## Calculated density, effective hole mass and volume per atom of crystals of four elements

Listed here are density, effective hole mass and volume per atom for 10 crystals of four elements. The values were obtained from calculations with PBE+D3(BJ) in GPAW 26.7.0. Values of mean atomic mass are taken from the formula and were not calculated.

```
crystal             mean atomic mass (u)  density (g/cm³)  hole mass (mₑ)  volume per atom (Å³)
W3MoSe4S4 (Pm)                        91              8.1           0.781                18.628
WMo3Se2S6 (P3m1)                      68              6.4           1.185                17.854
LuNbP2I2 (Pm)                         97              6.1           0.942                26.415
LiAuIBr (P3m1)                       103              6.1           0.706                28.046
HfSnSe2S2 (P3m1)                      87              6.1           0.346                23.749
GaIn3TeSe3 (Cm)                       97              5.5           0.114                29.393
Zr2Sn3Se5S5 (P3m1)                    73              5.1           0.333                23.623
ZnCdSeS (P3m1)                        72              5.0           0.321                23.765
AlGa2InSe4 (P3m1)                     75              4.8           0.283                25.673
AlAsSe2S2 (P-4)                       54              3.5           0.638                25.885
```

The largest effective hole mass in the table is found for WMo3Se2S6 (1.185 mₑ), the smallest for GaIn3TeSe3 (0.114 mₑ). In general, the density is higher where the effective hole mass is larger. One exception is given by AlAsSe2S2 and GaIn3TeSe3, with values of effective hole mass of 0.638 mₑ and 0.114 mₑ and values of density of 3.5 g/cm³ and 5.5 g/cm³. Here the crystal with the larger effective hole mass, AlAsSe2S2, has the lower density.